Results for crystals of space group I4/mmm, maximum atomic spin moment, degree of spin polarisation near the Fermi level and Fermi velocity

For 9 crystals of space group I4/mmm, maximum atomic spin moment, degree of spin polarisation near the Fermi level and Fermi velocity were computed with LDA (VWN), using FLEUR MaX-R8.1, and are collected below. Structures were relaxed beforehand with PBEsol. For reference, the mean atomic mass is read off the formula rather than calculated.

<table>
<tr><th>crystal</th><th>max. spin moment of an atom (μB)</th><th>mean atomic mass (u)</th><th>degree of spin polarisation (%)</th><th>mean Fermi velocity (×10⁵ m/s)</th></tr>
<tr><td>Co2NiPt</td><td>1.71</td><td>93</td><td>66</td><td>2.957</td></tr>
<tr><td>CoAg2</td><td>1.68</td><td>92</td><td>76</td><td>2.824</td></tr>
<tr><td>FeCo2Ni</td><td>2.46</td><td>58</td><td>54</td><td>2.901</td></tr>
<tr><td>CoCu2</td><td>1.52</td><td>62</td><td>59</td><td>3.331</td></tr>
<tr><td>CoPt2</td><td>1.91</td><td>150</td><td>40</td><td>4.081</td></tr>
<tr><td>VRh2Sn</td><td>0.94</td><td>94</td><td>67</td><td>2.122</td></tr>
<tr><td>Co2NiCu</td><td>1.61</td><td>60</td><td>71</td><td>2.625</td></tr>
<tr><td>Co2NiAg</td><td>1.68</td><td>71</td><td>77</td><td>2.501</td></tr>
<tr><td>Ni2Cu</td><td>0.46</td><td>60</td><td>68</td><td>2.249</td></tr>
</table>

As a rule, though with exceptions, the Fermi velocity is lower in crystals whose degree of spin polarisation near the Fermi level is higher. An exception is CoAg2 against VRh2Sn. Its degree of spin polarisation near the Fermi level is higher (76 % against 67 %), yet its Fermi velocity is higher (2.824 ×10⁵ m/s against 2.122 ×10⁵ m/s).